Young's modulus, Poisson's ratio and minimum optical phonon frequency of crystals of three elements

In this experiment 10 crystals of three elements were calculated with PBEsol in the unnamed plane-wave code, and their Young's modulus, Poisson's ratio and minimum optical phonon frequency are set out below.

```
crystal,Young's modulus (GPa),Poisson's ratio,min. optical phonon at Γ (cm⁻¹)
CuBiO2 (R-3m),54.08,0.42,55
CuAg2Rh (P4/mmm),138.88,0.36,94
CdSnO3 (R32),132.48,0.36,80
BaZn2Ni (R3m),47.46,0.35,46
MnZnGe (P4/nmm),139.08,0.31,101
TiNbAl2 (I4/mmm),164.00,0.30,162
Ti7VC4 (R3m),182.98,0.29,206
Cs2ZrBr6 (Fm-3m),15.50,0.27,28
Ti2AlB (P6_3/mmc),185.92,0.23,87
Ca4As2O (I4/mmm),106.56,0.21,104
```

The minimum optical phonon frequency and the Young's modulus broadly go together: crystals whose minimum optical phonon frequency is higher mostly have a higher Young's modulus. A departure from this is found for Ca4As2O and Ti2AlB. Although the minimum optical phonon frequency of Ca4As2O is higher (104 cm⁻¹ versus 87 cm⁻¹), its Young's modulus is lower (106.56 GPa versus 185.92 GPa). Averaged over the 3 crystals that contain titanium, the minimum optical phonon frequency is 152 cm⁻¹, against 73 cm⁻¹ for the others.